The following table gives calculated formation energy, mean nearest-neighbour distance and density for 11 crystals that contain strontium. The calculations used PBE+D3(BJ) and were carried out with VASP. The mean atomic mass is determined by the formula and is therefore independent of the method used.

```json
[
  {"crystal": "SrPbAsI", "structure": "Pmm2", "mean atomic mass (u)": 124, "formation energy (eV/atom)": -0.69, "mean nearest-neighbour distance (Å)": 2.9424, "density (g/cm³)": 4.55},
  {"crystal": "SrGe2", "structure": "CdI2 type", "mean atomic mass (u)": 78, "formation energy (eV/atom)": -0.56, "mean nearest-neighbour distance (Å)": 2.7729, "density (g/cm³)": 5.14},
  {"crystal": "SrSbSe3", "structure": "R-3", "mean atomic mass (u)": 89, "formation energy (eV/atom)": -0.77, "mean nearest-neighbour distance (Å)": 2.6369, "density (g/cm³)": 4.70},
  {"crystal": "SrPbF4", "structure": "P4/nmm", "mean atomic mass (u)": 62, "formation energy (eV/atom)": -3.08, "mean nearest-neighbour distance (Å)": 2.3501, "density (g/cm³)": 6.17},
  {"crystal": "SrPbO3", "structure": "P6_3mc", "mean atomic mass (u)": 69, "formation energy (eV/atom)": -1.60, "mean nearest-neighbour distance (Å)": 2.2530, "density (g/cm³)": 6.12},
  {"crystal": "Sr3GaN3", "structure": "P6_3/m", "mean atomic mass (u)": 54, "formation energy (eV/atom)": -0.75, "mean nearest-neighbour distance (Å)": 2.1880, "density (g/cm³)": 4.68},
  {"crystal": "Sr6AlGaN6", "structure": "P-6", "mean atomic mass (u)": 50, "formation energy (eV/atom)": -0.83, "mean nearest-neighbour distance (Å)": 2.1671, "density (g/cm³)": 4.42},
  {"crystal": "Sr2CdCu2Bi2O8", "structure": "I4/mmm", "mean atomic mass (u)": 64, "formation energy (eV/atom)": -1.43, "mean nearest-neighbour distance (Å)": 2.1580, "density (g/cm³)": 7.40},
  {"crystal": "Sr2MgCu2Bi2O8", "structure": "I4/mmm", "mean atomic mass (u)": 58, "formation energy (eV/atom)": -1.64, "mean nearest-neighbour distance (Å)": 2.1429, "density (g/cm³)": 6.98},
  {"crystal": "Sr2CaCu2Sb2O8", "structure": "I4/mmm", "mean atomic mass (u)": 48, "formation energy (eV/atom)": -1.71, "mean nearest-neighbour distance (Å)": 2.1206, "density (g/cm³)": 5.59},
  {"crystal": "BaSrO20", "structure": "P422", "mean atomic mass (u)": 25, "formation energy (eV/atom)": -0.46, "mean nearest-neighbour distance (Å)": 1.4001, "density (g/cm³)": 3.03}
]
```

The formation energy and the density broadly move in opposite directions: where the formation energy is higher, the density is usually lower. SrGe2 and Sr6AlGaN6 run against the tendency: with a formation energy of -0.56 eV/atom against -0.83 eV/atom, SrGe2 has the higher formation energy, whereas its density, 5.14 g/cm³ against 4.42 g/cm³, is higher. The data set includes crystals that exist only on paper. Whether each of them can be made is not something these calculations reveal.